A table of calculated ionisation energy and electron affinity for films that contain germanium

Using CP2K and PBE+D3, we determined the ionisation energy and electron affinity of 10 films that contain germanium. The table summarizes these results. The geometries were taken from an earlier relaxation with PBE.

```
crystal         crystal structure             film  ionisation energy (eV)  electron affinity (eV)
Li4SiGeS6(010)                 Cm            5.9 Å                   5.822                   3.430
GeSnO4(110)                I4_1md            7.0 Å                   8.090                   6.536
Si2GeC(110)                Pmc2_1           15.1 Å                   4.867                   4.221
SiGeO4(001)                P2_1/c            4.7 Å                   8.234                   4.223
CsGeBr3(11-20)                R3m           12.0 Å                   5.709                   3.459
Ge3N4(0001)                P6_3/m            4.7 Å                   6.064                   5.754
Ge2SnN4(010)               P2_1/m            8.1 Å                   5.856                   5.714
GeO2(100)                    Pbcn            6.6 Å                   8.362                   6.520
Ge5Sn(11-20)                 P3m1  6.3 Å, H-capped                   4.726                   3.757
ZnGeO3(11-20)                 R3c           10.2 Å                   7.009                   5.940
```

The data showed a general tendency for the electron affinity to be larger where the ionisation energy was higher. One deviation concerned Li4SiGeS6(010) and Si2GeC(110). Although Li4SiGeS6(010) had the higher ionisation energy, with 5.822 eV against 4.867 eV, its electron affinity (3.430 eV) was smaller than that of Si2GeC(110) (4.221 eV).

Despite a similar ionisation energy, 8.090 eV for GeSnO4(110) and 8.234 eV for SiGeO4(001), their electron affinity differed markedly, at 6.536 eV and 4.223 eV. Averaged over the 3 crystals that contain silicon, the electron affinity was 3.958 eV. The remaining crystals averaged 5.383 eV.